**Crystals of three elements: band gaps**

We calculated the band gaps of 8 crystals of three elements with rSCAN, using GPAW. The results are shown in the table below. The crystal structures used here were relaxed beforehand with a different method, r2SCAN+D3(BJ). Unlike the other columns, the mean atomic mass needs no calculation of this kind. We can work it out from the formula alone.

```
crystal          band gap (eV)  mean atomic mass (u)
InB5N6 (P-62m)             3.6                    21
ScAlSe3 (P3m1)             1.7                    62
Al2TeSe (R3m)              1.2                    65
Al2TeSe (P-6m2)            1.2                    65
Ga2TeSe (P-6m2)            0.5                    87
In2TeSe (P-6m2)            0.4                   109
NbWS4 (P-6m2)              0.0                    67
TaNbS4 (P-6m2)             0.0                    67
```

In this table, a higher mean atomic mass mostly comes with a smaller band gap. We should read this as a tendency, since not every pair of crystals follows it. One exception is given by Ga2TeSe and NbWS4, with values of mean atomic mass of 87 u and 67 u and values of band gap of 0.5 eV and 0.0 eV. Here the crystal with the higher mean atomic mass, Ga2TeSe, has the larger band gap. Consider the series Al2TeSe (P-6m2) 1.2 eV, Ga2TeSe 0.5 eV, In2TeSe 0.4 eV. Only one element changes here, each time to the next one down the same group, and the band gap goes down at each step.